# Band gap, ionisation energy and electron affinity of sheets that contain tungsten

This section looks at 10 sheets that contain tungsten. For each of them, the band gap, ionisation energy and electron affinity were calculated with PBE, using CP2K 2026.2. For the relaxation of the crystal structures, PBE+D3(BJ) was used, a different method from the one behind these values.

<table>
<tr><th>crystal</th><th>form</th><th>band gap (eV)</th><th>ionisation energy (eV)</th><th>electron affinity (eV)</th></tr>
<tr><td>W2SeS3</td><td>single layer</td><td>1.86</td><td>5.474</td><td>3.62</td></tr>
<tr><td>TaWS4</td><td>single layer</td><td>0.00</td><td>5.685</td><td>5.59</td></tr>
<tr><td>WS2</td><td>parallel, S over S</td><td>1.70</td><td>5.349</td><td>3.65</td></tr>
<tr><td>WSeS</td><td>4 layers</td><td>0.84</td><td>4.403</td><td>3.56</td></tr>
<tr><td>WMoO4</td><td>5 layers</td><td>0.84</td><td>6.331</td><td>5.49</td></tr>
<tr><td>WSe2</td><td>parallel, Se over Se</td><td>1.47</td><td>4.962</td><td>3.49</td></tr>
<tr><td>WMoSe4</td><td>5 layers</td><td>0.90</td><td>4.897</td><td>4.00</td></tr>
<tr><td>WS3</td><td>2 layers</td><td>1.08</td><td>5.840</td><td>4.76</td></tr>
<tr><td>WO2</td><td>single layer</td><td>1.41</td><td>6.736</td><td>5.32</td></tr>
<tr><td>W2MoS6</td><td>single layer</td><td>1.85</td><td>5.775</td><td>3.93</td></tr>
</table>

Looking at the electron affinity, the two ends of the range are TaWS4 with 5.59 eV and WSe2 with 3.49 eV. There is a general tendency for the electron affinity and the ionisation energy to rise together, so a larger electron affinity usually comes with a higher ionisation energy.

An exception is WMoSe4: its electron affinity is larger than that of W2SeS3 (4.00 eV against 3.62 eV), yet its ionisation energy is lower (4.897 eV against 5.474 eV). For the crystals that contain selenium, 4 in total, the mean electron affinity is 3.67 eV. For the rest it is 4.79 eV.